**Table of ionisation energy, surface energy and band gap for films that contain sulfur**

This table covers 9 films that contain sulfur. For each of them it gives the ionisation energy, surface energy and band gap. The values come from PBE calculations run in Quantum ESPRESSO.

| crystal | crystal structure | film | ionisation energy (eV) | surface energy (J/m²) | band gap (eV) |
|---|---|---|---|---|---|
| AuPS4(100) | I-4 | 6.6 Å | 6.21 | −0.24 | 1.071 |
| TlBiSeS(100) | C2/m | 7.5 Å | 4.38 | 0.15 | 0.938 |
| Zn3SO2(110) | Cmc2_1 | 5.2 Å | 6.28 | 0.52 | 1.997 |
| ZnS(10-10) | wurtzite | 13.3 Å | 6.02 | 0.37 | 2.193 |
| Ba3ZnP2S(110) | P4/mmm | 13.2 Å | 3.35 | 0.31 | 0.482 |
| ZrSO(100) | P4/nmm | 14.4 Å | 5.89 | 0.71 | 1.295 |
| CdPb3S4(11-20) | R-3m | 8.3 Å | 4.89 | 0.20 | 1.640 |
| Zn4CdSeS4(11-20) | R3m | 7.9 Å | 5.94 | 0.27 | 2.019 |
| Sn2SeS(100) | Pmn2_1 | 4.1 Å | 4.91 | 0.19 | 0.894 |

In most pairs of crystals, the one with the higher ionisation energy also has the larger band gap. AuPS4(100) and CdPb3S4(11-20) go against this tendency. AuPS4(100) has the higher ionisation energy, 6.21 eV against 4.89 eV. Yet its band gap is smaller, 1.071 eV against 1.640 eV. A similar ionisation energy does not imply a similar band gap. ZrSO(100) has 5.89 eV and Zn4CdSeS4(11-20) has 5.94 eV. The band gaps are 1.295 eV and 2.019 eV. Zn3SO2(110) has the highest ionisation energy of the table, 6.28 eV. Ba3ZnP2S(110) has the lowest, 3.35 eV.